# Sulfur-doped crystals, calculated change in volume per atom, distance to the site's neighbours and gap between filled and empty levels

Calculated values (HSE06, the unnamed code) of the change in volume per atom, distance to the site's neighbours and gap between filled and empty levels are tabulated for 16 sulfur-doped crystals.

```
crystal     crystal structure                     defect  change in volume (%)  mean distance to neighbours (Å)  gap between filled and empty levels (eV)
SiB3                     Imma  S-doped, cell of 32 atoms                   0.8                             1.91                                      1.27
Mg2GeO4                spinel  S-doped, cell of 56 atoms                   2.7                             2.10                                      3.85
BiVO4                I4_1/amd  S-doped, cell of 36 atoms                   6.8                             2.13                                      3.59
ZrSiO4                 I4_1/a  S-doped, cell of 24 atoms                   5.1                             2.16                                      4.30
CaMoO4                 I4_1/a  S-doped, cell of 24 atoms                   6.4                             2.17                                      3.52
AuO                    P2_1/c  S-doped, cell of 32 atoms                   2.3                             2.25                                      0.98
Ba2LaRuO6                 P-1  S-doped, cell of 40 atoms                   2.3                             2.30                                      2.00
MgTi2O5                  Cmcm  S-doped, cell of 48 atoms                   2.5                             2.36                                      3.52
Ba2SnO4                I4/mmm  S-doped, cell of 35 atoms                   4.3                             2.41                                      3.91
SrZrO3                   Pnma  S-doped, cell of 40 atoms                   2.8                             2.42                                      4.60
MgTe                      R3m  S-doped, cell of 24 atoms                  -3.3                             2.52                                      3.07
Ga4CdSb4Se                R3m  S-doped, cell of 30 atoms                  -0.8                             2.53                                      0.00
GaCdSbSe                  R3m  S-doped, cell of 52 atoms                  -0.5                             2.56                                      0.00
SrCa4O5                  C2/m  S-doped, cell of 30 atoms                   4.4                             2.65                                      4.75
Sr3SiO                   Pnma  S-doped, cell of 40 atoms                   4.2                             2.80                                      1.02
AuSbTe                   C2/c  S-doped, cell of 36 atoms                  -0.9                             3.11                                      0.81
```

For S-doped BiVO4 and S-doped MgTi2O5, the gaps between filled and empty levels nearly coincide at 3.59 eV and 3.52 eV, whereas the change in volume per atom is 6.8 % for S-doped BiVO4 and 2.5 % for S-doped MgTi2O5. The gap between filled and empty levels and the change in volume per atom tend to increase together. S-doped SrZrO3 and S-doped CaMoO4 run against this. S-doped SrZrO3 has the larger gap between filled and empty levels (4.60 eV against 3.52 eV), but its change in volume per atom, 2.8 %, is smaller than the 6.4 % of S-doped CaMoO4. A further exception is found for S-doped MgTe and S-doped AuO: S-doped MgTe has the larger gap between filled and empty levels (3.07 eV against 0.98 eV), yet its change in volume per atom is smaller than that of S-doped AuO (-3.3 % against 2.3 %).